# Calculated density, band gap and lattice parameter a of crystals of space group I4mm that contain oxygen

We begin with a table of 7 crystals of space group I4mm that contain oxygen and their density, band gap and lattice parameter a. The values come from calculations with LDA, carried out in Quantum ESPRESSO 7.5. We should keep in mind that the mean atomic mass is taken from the formula. It is not a calculated result.

```
crystal    density (g/cm³)  band gap (eV)   a (Å)  mean atomic mass (u)
CaLaAlO4               5.5          2.967  3.6660                    39
SrLaAlO4               6.2          2.967  3.7206                    45
BaLaAlO4               6.7          2.609  3.8062                    52
CaVPbO4                7.1          0.000  3.7062                    52
LaAlPbO4               8.3          2.345  3.7403                    62
ZrTiPb2O6              8.3          2.133  5.6218                    65
HfTiPb2O6              9.6          2.201  5.6139                    74
```

The lattice parameter a ranges from 3.6660 Å for CaLaAlO4 to 5.6218 Å for ZrTiPb2O6. If we compare the lattice parameter a with the mean atomic mass, we see a general tendency for a larger lattice parameter a to come with a higher mean atomic mass. SrLaAlO4 and CaVPbO4 are one example that goes against this tendency. SrLaAlO4 has the larger lattice parameter a (3.7206 Å against 3.7062 Å), but its mean atomic mass is lower: 45 u against 52 u. Among the crystals, 4 contain lanthanum. Their mean lattice parameter a is 3.7333 Å, against 4.9806 Å for the other crystals.